The volume per atom and density of crystals that contain tellurium

We calculated the volume per atom and density of 14 crystals that contain tellurium with PBE in VASP, and the results are listed below.

```
crystal	volume per atom (Å³)	density (g/cm³)
Si3Te (P4/mmm)	18.7	4.70
BeTeS4 (I-42m)	20.1	3.65
NbTe (rock salt)	22.9	7.98
PtTe (R-3m)	23.8	11.27
TeSe3 (Cmmm)	25.1	6.03
MgZn2TeSe2 (Cmmm)	25.6	4.77
ZnCd2Te2S (Pmm2)	27.1	5.91
PtSn2Te3 (R-3m)	29.6	7.62
In2Te2O (I4/mmm)	29.7	5.60
MgZn3Te4 (P-4m2)	30.7	4.93
Bi2Te2O (I4/mmm)	32.7	6.99
GeSb2Te4 (I4/mmm)	32.8	5.99
BiTe4 (Im-3m)	37.9	6.31
SnTe3 (ReO3 type)	49.0	4.25
```

Of all the crystals in the table, PtTe has the highest density at 11.27 g/cm³, while BeTeS4 has the lowest density at 3.65 g/cm³. In this table, the density and the volume per atom show no clear relation to each other. The density of a crystal is its mean atomic mass divided by its volume per atom. With the mass in u and the volume in Å³, multiplying by 1.6605 gives the density in g/cm³.